Computed band gaps for crystals that contain indium

We calculated the band gaps of 12 crystals that contain indium. The method was HSE06@PBE. The calculations ran in GPAW. The atomic positions and cells had already been relaxed with PBE. The mean atomic mass comes from the formula alone. No calculation was needed for it.

| crystal | structure | mean atomic mass (u) | band gap (eV) |
|---|---|---|---|
| GaInN2 | I-42d | 53 | 1.27 |
| GaIn3Cd2O8 | R-3m | 55 | 2.33 |
| Al2Ga3InN6 | P-4m2 | 38 | 2.49 |
| In2SiO5 | Pnma | 42 | 3.78 |
| Cs2InAuI6 | Pmn2_1 | 134 | 1.05 |
| AlInSi2O7 | C2/m | 28 | 4.48 |
| InPS4 | I-4 | 46 | 3.33 |
| Al5GaIn2N8 | P3m1 | 34 | 2.01 |
| Al2Ga2InSb5 | Cm | 92 | 0.77 |
| Al2InSb3 | Imm2 | 89 | 1.21 |
| Li4InAg3S4 | P-43m | 50 | 1.54 |
| Ga5InAs3P3 | P3m1 | 65 | 1.20 |

AlInSi2O7 has the largest band gap, with 4.48 eV. Al2Ga2InSb5 has the smallest, with 0.77 eV. Crystals with a larger band gap mostly have a lower mean atomic mass. Compare InPS4 with Al5GaIn2N8. InPS4 has a band gap of 3.33 eV, Al5GaIn2N8 one of 2.01 eV. Still, InPS4 has a higher mean atomic mass, with 46 u against 34 u. Group the crystals by whether they contain oxygen. There are 3 that do, with a mean band gap of 3.53 eV. The others have a mean band gap of 1.65 eV.

Not every crystal here has been made. These calculations cannot tell which ones can be. Some are known only from calculations.